The following data cover 9 crystals of space group Fmm2 that contain chlorine. For each, the table gives the lattice parameter a and lattice parameter b, calculated with r2SCAN in VASP 6.6.1.

```
crystal        a (Å)    b (Å)
Cs2Pb2Br5Cl    11.31  12.0042
Cs2Tl2Br3Cl3   11.18  11.6722
Cs2AgAuBr5Cl   10.82  11.6424
Cs2TeI3Cl3     11.22  11.2480
Rb2KAsCl3F3     8.88  10.9945
Cs2AgAuBr3Cl3  10.48  10.7250
LuYCl3F3        8.52  10.4567
K2WBr3Cl3       9.71  10.3913
Cs2SiCl3F3      9.46  10.0329
```

Broadly, the lattice parameter b follows the lattice parameter a: a larger lattice parameter a mostly goes with a larger lattice parameter b. K2WBr3Cl3 and Rb2KAsCl3F3 show an exception. The lattice parameter a is larger for K2WBr3Cl3 (9.71 Å, against 8.88 Å for Rb2KAsCl3F3), yet the lattice parameter b of K2WBr3Cl3 is smaller: 10.3913 Å against 10.9945 Å. For the 3 crystals that contain fluorine, the mean lattice parameter a comes to 8.95 Å. The remaining crystals give a mean of 10.79 Å. Among these crystals the lattice parameter a is largest for Cs2Pb2Br5Cl and smallest for LuYCl3F3, with values of 11.31 Å and 8.52 Å.

Not all crystals in this list are known to be makeable, and calculations like these cannot settle that. Some exist only on paper.